# The electron affinity, minimum direct gap and ionisation energy of sheets that contain selenium

This table gives the electron affinity, minimum direct gap and ionisation energy of 8 sheets that contain selenium. The figures were calculated, using PBE+rVV10L within VASP. Note for reference: the atomic positions and cells were relaxed with PBE+D3(BJ) before these calculations were run.

```
crystal                      form  electron affinity (eV)  minimum direct gap (eV)  ionisation energy (eV)
PtSnSe4              single layer                     4.7                     1.25                    5.45
HfSe2                    4 layers                     5.1                     1.37                    5.45
ZrSe2                    4 layers                     5.3                     1.01                    5.49
SnSe2                single layer                     5.2                     1.11                    5.98
GaSe                     2 layers                     4.0                     1.53                    5.51
PtSe2        parallel, Se over Pt                     4.6                     1.08                    5.17
As2Se3                   3 layers                     4.5                     0.72                    5.16
BiSb3Te4Se2              2 layers                     4.5                     0.44                    4.86
```

The ionisation energy ranges from 4.86 eV for BiSb3Te4Se2 up to 5.98 eV for SnSe2. The minimum direct gap and the ionisation energy tend to rise together: a larger minimum direct gap mostly goes with a higher ionisation energy. One case running against this is HfSe2, whose minimum direct gap (1.37 eV) exceeds that of SnSe2 (1.11 eV) while its ionisation energy (5.45 eV) is lower than that of SnSe2 (5.98 eV).